**Calculated band gap, volume per atom, density and formation energy of crystals of four elements**

VASP 6.6.1 was used with r2SCAN+rVV10 to calculate the band gap, volume per atom, density and formation energy of the 18 crystals of four elements tabulated below.

```
crystal	band gap (eV)	volume per atom (Å³)	density (g/cm³)	formation energy (eV/atom)
MgCdCu2O4 (P4mm)	0.00	12.7	5.37	-1.159
AlGaIn2Sb4 (P-42m)	0.43	31.7	5.32	-0.191
HfWSe2S2 (P3m1)	0.00	21.7	7.46	-1.066
BiSb3Te2Se4 (Cm)	0.49	29.5	6.44	-0.266
W4TeSe5S2 (P3m1)	0.33	20.5	8.91	-0.599
GeSnTeSe (P-6m2)	0.47	34.3	4.81	-0.134
ReW2MoTe8 (Pmm2)	0.00	25.8	8.95	-0.077
WSn3Te7S (Pm)	0.00	30.4	6.66	-0.124
Ge4Sn4Se7S (P1)	1.06	25.2	5.56	-0.351
Sc6Sn3Te11Se (Cm)	0.50	30.5	5.46	-1.080
AlBPN (Cm)	0.00	12.7	2.71	-0.480
YScGaN3 (Imm2)	1.33	11.9	5.71	-1.432
GeBi2Sb2I2 (R-3m)	0.18	33.3	7.03	-0.212
TaSn2SbO6 (Pmm2)	1.14	15.4	6.85	-1.798
GeBi3SbTe7 (P3m1)	0.66	33.2	7.15	-0.201
TiMo2Se4S2 (P-3m1)	0.00	20.0	5.73	-0.859
ReWSeS3 (P3m1)	0.00	18.4	8.18	-0.610
NbW2MoSe8 (Pmm2)	0.00	21.1	7.81	-0.733
```

The density of a crystal here gives little indication of its band gap. Although their density is almost identical, 5.56 g/cm³ for Ge4Sn4Se7S and 5.46 g/cm³ for Sc6Sn3Te11Se, the two differ markedly in band gap: 1.06 eV against 0.50 eV. Taking only the 6 crystals that contain tungsten, the mean band gap comes to 0.06 eV. The other crystals give a mean of 0.52 eV.